Fermi velocity and density of states near the Fermi level across a set of crystals that contain phosphorus

GPAW was used with PBEsol to calculate Fermi velocity and density of states near the Fermi level. The calculations cover 15 crystals that contain phosphorus. The table below gives the results. The structures used here come from a prior relaxation with PBE. The mean atomic mass is not a calculated result. It follows directly from the chemical formula.

| crystal | structure | mean Fermi velocity (×10⁵ m/s) | mean atomic mass (u) | DOS within 0.2 eV of the Fermi level (states/eV per atom) |
|---|---|---|---|---|
| VP | NiAs type | 2.3 | 41 | 0.64 |
| LiInPCl | P-6m2 | 2.2 | 47 | 0.93 |
| Cr2AsP | P-6m2 | 3.1 | 52 | 0.68 |
| NiSnPF | P4/mmm | 2.3 | 57 | 1.09 |
| MgCuPI | Pmm2 | 3.3 | 61 | 0.49 |
| GaSbP2 | P-4m2 | 5.2 | 63 | 0.46 |
| Ni2PI | Cm | 3.6 | 69 | 0.66 |
| Co2PI | P-6m2 | 2.9 | 69 | 0.82 |
| MnZnPI | P3m1 | 2.8 | 70 | 0.26 |
| ZnGeSbP | Pmm2 | 3.6 | 73 | 0.18 |
| Nb2AsP | P-6m2 | 3.0 | 73 | 0.41 |
| HfMoP2 | Imm2 | 3.0 | 84 | 0.20 |
| Ga2BiP | R3m | 4.5 | 95 | 0.17 |
| TaP | WC type | 4.0 | 106 | 0.15 |
| WP | I4_1md | 4.7 | 107 | 0.55 |

The highest density of states near the Fermi level in the table is that of NiSnPF, 1.09 states/eV per atom. The lowest is that of TaP, 0.15 states/eV per atom. As a rule, the density of states near the Fermi level is lower in crystals whose mean atomic mass is higher. WP and ZnGeSbP are an example of an exception. Although the mean atomic mass of WP is higher, at 107 u against 73 u, its density of states near the Fermi level is higher, at 0.55 states/eV per atom against 0.18 states/eV per atom. TaP and WP stand close together in mean atomic mass, at 106 u and 107 u. In density of states near the Fermi level they are clearly apart, at 0.15 states/eV per atom and 0.55 states/eV per atom.